## Table of density of states near the Fermi level and change in volume per atom, point defects in crystals that contain zirconium

For 12 point defects in crystals that contain zirconium, density of states near the Fermi level and change in volume per atom were calculated with r2SCAN, using the unnamed plane-wave code. The results are tabulated below.

| crystal | crystal structure | defect | DOS within 0.4 eV of the Fermi level (states/eV per atom) | change in volume (%) |
|---|---|---|---|---|
| Zr4O | R-3 | C-doped, cell of 30 atoms | 0.6 | 0.810 |
| Zr2CS | P6_3/mmc | Cl-doped, cell of 32 atoms | 0.3 | 0.345 |
| ZrTiSi4 | Amm2 | Al-doped, cell of 30 atoms | 0.2 | 0.385 |
| ZrCo6Ge6 | P6/mmm | Pb-doped, cell of 39 atoms | 0.6 | 2.206 |
| Zr5HfN6 | P-1 | Sc-doped, cell of 24 atoms | 0.3 | -0.489 |
| ZrTi3Si8 | Amm2 | Sb-doped, cell of 36 atoms | 0.3 | 2.088 |
| Zr3C2N | P-31m | S-doped, cell of 36 atoms | 0.3 | 2.165 |
| ZrAg5 | P4/mmm | Cu-doped, cell of 24 atoms | 0.5 | -1.168 |
| ZrTi4N5 | C2/m | Sn-doped, cell of 30 atoms | 0.4 | 2.211 |
| ZrHf3Ti2N6 | C2/m | Ru-doped, cell of 24 atoms | 0.3 | 0.261 |
| ZrHf5TiN7 | R3m | 6.67% Bi | 0.3 | 2.487 |
| Zr3InN2 | P6_3/mmc | S-doped, cell of 36 atoms | 0.4 | 2.178 |

ZrHf5TiN7 with 6.67% Bi has the largest change in volume per atom, 2.487 %. Cu-doped ZrAg5 has the smallest, -1.168 %. No clear link between density of states near the Fermi level and change in volume per atom appears in these data.